## Density and volume per atom of crystals of space group R3m that contain sulfur

The following 6 crystals of space group R3m that contain sulfur are listed with their density and volume per atom, as calculated in MACE with MACE-MPA-0+D3(BJ).

```json
[
  {"crystal": "CdZnS2", "density (g/cm³)": 4.514, "volume per atom (Å³)": 22.247},
  {"crystal": "Sn4SeS7", "density (g/cm³)": 4.660, "volume per atom (Å³)": 23.108},
  {"crystal": "InBi3S6", "density (g/cm³)": 6.224, "volume per atom (Å³)": 24.924},
  {"crystal": "Hg5Se2S3", "density (g/cm³)": 7.600, "volume per atom (Å³)": 27.467},
  {"crystal": "InSbTe2S", "density (g/cm³)": 6.243, "volume per atom (Å³)": 27.866},
  {"crystal": "Bi2Te2S", "density (g/cm³)": 7.600, "volume per atom (Å³)": 30.818}
]
```

As a tendency, density is higher in crystals whose volume per atom is larger. One exception: InSbTe2S, with volume per atom 27.866 Å³, has a density of 6.243 g/cm³, while Hg5Se2S3, with volume per atom 27.467 Å³, has 7.600 g/cm³. So InSbTe2S has the larger volume per atom but its density is lower. The relation used: density = 1.6605 × (mean atomic mass in u) / (volume per atom in Å³), in g/cm³.